**Crystals that contain arsenic: densities of states near the Fermi level**

For 11 crystals that contain arsenic, the densities of states near the Fermi level were computed with r2SCAN, using GPAW 26.7.0. The results are given in the table. All structures used here were first relaxed with PBE+D3(BJ). The mean atomic mass in the table is not a result of the calculations. It follows directly from the formula.

| crystal | mean atomic mass (u) | DOS within 0.2 eV of the Fermi level (states/eV per atom) |
|---|---|---|
| ScCuAsCl (R3m) | 54.72 | 0.848 |
| NbAsTe2Se2 (P-6m2) | 96.83 | 0.665 |
| TaAsBr (P-6m2) | 111.93 | 0.531 |
| VAsBr (P3m1) | 68.59 | 0.515 |
| Ti2As3P2Cl3 (Cm) | 48.88 | 0.496 |
| V2AsPS6 (Cm) | 40.01 | 0.480 |
| RhAsI (P3m1) | 101.58 | 0.470 |
| TaAsCl (P-6m2) | 97.11 | 0.428 |
| TaAsI (P-6m2) | 127.59 | 0.416 |
| Ti2As3P2I3 (Cm) | 76.31 | 0.349 |
| ScIn2AsP2 (P-6m2) | 68.58 | 0.091 |

Of all the crystals listed, ScCuAsCl has the highest density of states near the Fermi level, at 0.848 states/eV per atom. The lowest value belongs to ScIn2AsP2, at 0.091 states/eV per atom. In this table there is no clear relation between the density of states near the Fermi level and the mean atomic mass. Take the series TaAsCl 0.428 states/eV per atom, TaAsBr 0.531 states/eV per atom, TaAsI 0.416 states/eV per atom. Only one element is exchanged, going down its group, yet the density of states near the Fermi level goes up at some steps and down at others. If we separate out the 4 crystals that contain phosphorus, their mean density of states near the Fermi level comes to 0.354 states/eV per atom, against 0.553 states/eV per atom for the rest.